## The maximum shift of a host atom and outward shift of the neighbours of niobium vacancies in crystals that contain oxygen from calculation

For each of 7 niobium vacancies in crystals that contain oxygen, the table gives the maximum shift of a host atom and outward shift of the neighbours as calculated with r2SCAN in the unnamed plane-wave code.

| crystal | crystal structure | defect | max. shift of a host atom (Å) | mean outward shift of neighbours (Å) |
|---|---|---|---|---|
| Nb2O5 | – | Nb vacancy (5-fold site), sheet, cell of 27 atoms | 2.239 | 0.5 |
| HfNb3O8 | R-3m | Nb vacancy (site 2 of 2), cell of 35 atoms | 0.257 | 0.2 |
| NbVO4 | I4_1md | Nb vacancy, cell of 35 atoms | 0.306 | 0.2 |
| Na2TaNbO6 | R3 | Nb vacancy, cell of 39 atoms | 0.204 | 0.1 |
| Nb2CO | Imm2 | Nb vacancy (next to 4 C and 2 O), cell of 35 atoms | 0.131 | 0.1 |
| LiNbO2 | P6_3/mmc | Nb vacancy, cell of 31 atoms | 0.111 | 0.1 |
| NbO | Pm-3m | Nb vacancy, cell of 23 atoms | 0.074 | 0.0 |

At the top of the maximum shift of a host atom range is the Nb vacancy in Nb2O5 with 2.239 Å, and at the bottom is the Nb vacancy in NbO with 0.074 Å. Crystals with a larger outward shift of the neighbours mostly have a larger maximum shift of a host atom as well.